The density and volume per atom of crystals that contain ruthenium

The following table holds the density and volume per atom of 9 crystals that contain ruthenium. Each value was obtained from a MACE-MPA-0 calculation in MACE 0.3.16.

| crystal | density (g/cm³) | volume per atom (Å³) |
|---|---|---|
| BaRu2O6 (P-31m) | 5.135 | 15.6 |
| BaCa2Ru3O9 (P4/mmm) | 5.848 | 12.6 |
| Sr2NbRuO6 (P4/mmm) | 5.859 | 13.2 |
| ThLaRu6B4 (P6/mmm) | 10.144 | 13.9 |
| Ru3Pb2Se2 (R-3m) | 10.194 | 20.4 |
| RuOsB4 (Pmm2) | 10.346 | 8.9 |
| Co3IrRu (I4mm) | 12.567 | 12.4 |
| Hf2NiRu (P4/mmm) | 12.884 | 16.6 |
| Ir5Ru (C2/m) | 20.548 | 14.3 |

At 20.4 Å³, the volume per atom of Ru3Pb2Se2 is the largest in the table. At the other end stands RuOsB4, with 8.9 Å³. No clear trend links the density to the volume per atom here. A crystal's density equals the mean mass of its atoms over the volume each atom occupies. For masses in u and volumes in Å³, the factor 1.6605 converts this ratio to g/cm³.